Calculations with G0W0@PBE, carried out in ABINIT, provided the minimum direct gaps of the 12 crystals that contain tellurium given in the table. The geometries were not relaxed in these calculations but had been optimized earlier with r2SCAN. Unlike the other columns, the mean atomic mass is not obtained from the calculations but from the formula of each crystal.

```
crystal        structure  minimum direct gap (eV)  mean atomic mass (u)
HgTe              P3_121                     1.21                   164
HgTe              P3_221                     1.21                   164
CsAu3Te2           P-3m1                     2.98                   163
CdTe         zinc blende                     1.35                   120
HfSnTe2Se2            C2                     1.37                   118
MgPbTeSe            P3m1                     2.49                   110
Rb2Te       antifluorite                     3.57                   100
MgSnTeSe            P3m1                     0.61                    87
Sn2TeS3               C2                     2.49                    77
MgTe            wurtzite                     3.71                    76
K2Te        antifluorite                     3.74                    69
Li2Te       antifluorite                     4.53                    47
```

With 4.53 eV, Li2Te has the largest minimum direct gap of all crystals in the table, whereas the minimum direct gap of MgSnTeSe is smallest, at 0.61 eV. The mean atomic masses and minimum direct gaps in the table are broadly anticorrelated: crystals with a higher mean atomic mass mostly show a smaller minimum direct gap. One deviation from the trend is found when CsAu3Te2 is compared with MgSnTeSe: with a higher mean atomic mass (163 u against 87 u), CsAu3Te2 nevertheless has a minimum direct gap that is larger (2.98 eV against 0.61 eV). The 3 crystals that contain selenium have a mean minimum direct gap of 1.49 eV, whereas the mean for the remaining crystals is 2.75 eV.